## Volume per atom and minimum optical phonon frequency of crystals of two elements: calculated values

Listed below are the volume per atom and minimum optical phonon frequency of 12 crystals of two elements. All values were calculated at the PBEsol level, with Quantum ESPRESSO used throughout.

\begin{tabular}{lrr}
\hline
crystal & volume per atom (Å³) & min. optical phonon at Γ (cm⁻¹) \\
\hline
WN (NiAs type) & 9.947 & 119 \\
CoCu3 (Cu3Au type) & 11.086 & 180 \\
AlCu (P4/mmm) & 12.888 & 248 \\
V3Ge (Pm-3n) & 13.008 & 130 \\
VPd (P4/mmm) & 13.627 & 171 \\
TaRe (Cmmm) & 15.900 & 140 \\
ZrAl3 (Cu3Au type) & 16.843 & 215 \\
MgAg3 (Cu3Au type) & 16.981 & 108 \\
SiS2 (rutile) & 17.118 & -83 \\
Sc2Fe (I4/mcm) & 17.791 & -54 \\
ZrTi2 (P6/mmm) & 18.632 & 100 \\
CsCl (P6\_3/mmc) & 50.326 & 30 \\
\hline
\end{tabular}

Among the crystals listed, the volume per atom is largest for CsCl, at 50.326 Å³, and smallest for WN, at 9.947 Å³. Crystals with a higher minimum optical phonon frequency tend to have a smaller volume per atom. A departure from this tendency is seen for ZrAl3 and WN. Although the minimum optical phonon frequency of ZrAl3 (215 cm⁻¹) is higher than that of WN (119 cm⁻¹), its volume per atom is larger, at 16.843 Å³ against 9.947 Å³. In the table, imaginary phonon frequencies are given as negative values. Where such values occur, the structure is not stable in this form.